Results for zirconium-doped crystals: maximum atomic spin moment and substitution energy

For this table we calculated the maximum atomic spin moment and substitution energy of 11 zirconium-doped crystals, using PBE as implemented in VASP.

```
crystal	crystal structure	defect	max. spin moment of an atom (μB)	substitution energy (eV)
YFe2	cubic Laves	Zr-doped, cell of 24 atoms	1.9	-0.6
CrH2	fluorite	Zr-doped, cell of 24 atoms	1.5	-1.6
TiFeSb	half-Heusler	Zr-doped, cell of 24 atoms	1.3	-0.1
TiAlO3	R-3	Zr-doped, cell of 40 atoms	1.0	-0.3
LaYAl2O6	R32	Zr-doped, cell of 40 atoms	0.6	3.4
Co3W	P6_3/mmc	Zr-doped, cell of 24 atoms	0.5	-0.4
TaCo2	cubic Laves	Zr-doped, cell of 24 atoms	0.4	-0.2
ScNbO4	Pmc2_1	Zr-doped, cell of 24 atoms	0.1	0.2
LuTaO4	P2/c	Zr-doped, cell of 24 atoms	0.1	1.4
Li2TaNbO6	R3	Zr-doped, cell of 40 atoms	0.1	0.9
KNbO3	R3m	Zr-doped, cell of 35 atoms	0.1	0.4
```

At the upper end of the substitution energy range is Zr-doped LaYAl2O6, with 3.4 eV. At the lower end is Zr-doped CrH2, with -1.6 eV. On the whole, maximum atomic spin moment and substitution energy move in opposite directions here: a larger maximum atomic spin moment usually comes with a lower substitution energy. One exception is Zr-doped LaYAl2O6. Its maximum atomic spin moment is larger than that of Zr-doped ScNbO4 (0.6 μB against 0.1 μB), yet its substitution energy is higher (3.4 eV against 0.2 eV). Grouping the rows helps here: the crystals that contain oxygen, 6 in all, have a mean substitution energy of 1.0 eV, and the others have a mean of -0.6 eV.